### Table of band gaps for crystals of space group I-42m

The following table covers 6 crystals of space group I-42m. Their band gaps are not measured values but results of PBE+D3(BJ) calculations that I carried out with VASP 6.6.1. The structures used here had previously been relaxed with PBE. The column of mean atomic masses is derived from the formulas alone.

```
crystal    mean atomic mass (u)  band gap (eV)
Li3PS4                       23            2.8
Li3PSe4                      46            1.9
LaLuAl2O6                    46            3.9
Ba4H3Cl4F                    59            3.8
Ba4HCl4F3                    62            4.3
ZnIn2Se4                     87            0.8
```

The mean atomic mass does not follow the band gap in any evident way here. At 4.3 eV, the band gap of Ba4HCl4F3 is the largest in the set. The smallest band gap belongs to ZnIn2Se4, with 0.8 eV.